SevenNet calculations at the SevenNet-0 level provide the volume per atom and density listed here for 9 crystals of four elements. The mean atomic mass is not a calculated result but follows from the formula.

| crystal | structure | volume per atom (Å³) | mean atomic mass (u) | density (g/cm³) |
|---|---|---|---|---|
| La6InCdC2 | P4/mmm | 28.8 | 108.5 | 6.3 |
| Ga3InSb2As2 | Cm | 28.3 | 89.7 | 5.3 |
| BaZrAl2Se6 | I-42m | 23.9 | 75.6 | 5.3 |
| GaIn2BiS6 | R3 | 22.9 | 70.1 | 5.1 |
| MgCdSi2As4 | I-4 | 24.6 | 61.6 | 4.2 |
| LaYCo4P4 | C2/m | 14.7 | 58.7 | 6.6 |
| Sr2ZrRuO6 | P4/mcc | 13.5 | 46.4 | 5.7 |
| Y2NbSbO8 | C2 | 12.7 | 43.4 | 5.7 |
| TiSi2SnO8 | Imm2 | 9.8 | 29.2 | 4.9 |

The table shows a tendency for a higher mean atomic mass to go along with a larger volume per atom. Compared with MgCdSi2As4, BaZrAl2Se6 has the higher mean atomic mass (75.6 u against 61.6 u), yet its volume per atom, at 23.9 Å³ against 24.6 Å³, is smaller. Of all entries, La6InCdC2 has the largest volume per atom, at 28.8 Å³, and TiSi2SnO8 the smallest, at 9.8 Å³.

These results do not establish that all of the crystals can be made, and some exist only on paper.